For 9 crystals that contain oxygen, the table gives effective hole mass, volume per atom and density. The values come from rVV10 calculations run in VASP. Only the mean atomic mass is not calculated. It is fixed by the formula.

```
crystal           hole mass (mₑ)  volume per atom (Å³)  density (g/cm³)  mean atomic mass (u)
CdSnO2 (P4mm)               0.82                 17.97             6.08                 65.78
SrSnO2 (Cmc2_1)             0.45                 17.63             5.61                 59.58
MgGe3O4 (Amm2)              1.69                 15.18             4.19                 38.27
Sc2Ge2O5 (P-3m1)            1.83                 13.35             4.36                 35.02
HfPtPbO4 (I4mm)             0.53                 14.75            10.37                 92.11
LiAsO3 (R3m)                1.90                 14.68             2.94                 25.97
H4C9N2O (C2/m)              1.84                  9.46             1.71                  9.76
Si2CO6 (C2)                 2.94                 10.42             2.91                 18.24
CaMoGeO6 (P312)             2.32                 12.69             4.43                 33.85
```

Si2CO6 and SrSnO2 mark the two ends of the range in effective hole mass, with 2.94 mₑ and 0.45 mₑ. Crystals with a higher mean atomic mass mostly have a smaller effective hole mass. The trend does not hold for CaMoGeO6 and H4C9N2O. Although the mean atomic mass of CaMoGeO6 is higher (33.85 u versus 9.76 u), its effective hole mass is larger (2.32 mₑ versus 1.84 mₑ).